Mean nearest-neighbour distance, bulk modulus and density of states near the Fermi level of crystals of two elements

For 7 crystals of two elements, the table gives the mean nearest-neighbour distance, bulk modulus and density of states near the Fermi level as calculated with RPBE using SIESTA.

| crystal | structure | mean nearest-neighbour distance (Å) | bulk modulus (GPa) | DOS within 0.2 eV of the Fermi level (states/eV per atom) |
|---|---|---|---|---|
| ScAl | CsCl type | 2.9478 | 73.44 | 0.4 |
| TaC | P6_3/mmc | 2.1549 | 250.93 | 0.4 |
| GaAs | NiAs type | 2.7532 | 63.92 | 0.5 |
| ScCu | CsCl type | 2.8407 | 88.58 | 0.7 |
| HfN | WC type | 2.3213 | 228.83 | 0.8 |
| AlRu | CsCl type | 2.6165 | 193.14 | 0.8 |
| ZrW | Cmmm | 2.9011 | 168.55 | 1.3 |

A larger mean nearest-neighbour distance mostly goes with a lower bulk modulus. ZrW runs against this: its mean nearest-neighbour distance is larger than that of GaAs (2.9011 Å against 2.7532 Å), yet its bulk modulus is higher (168.55 GPa against 63.92 GPa).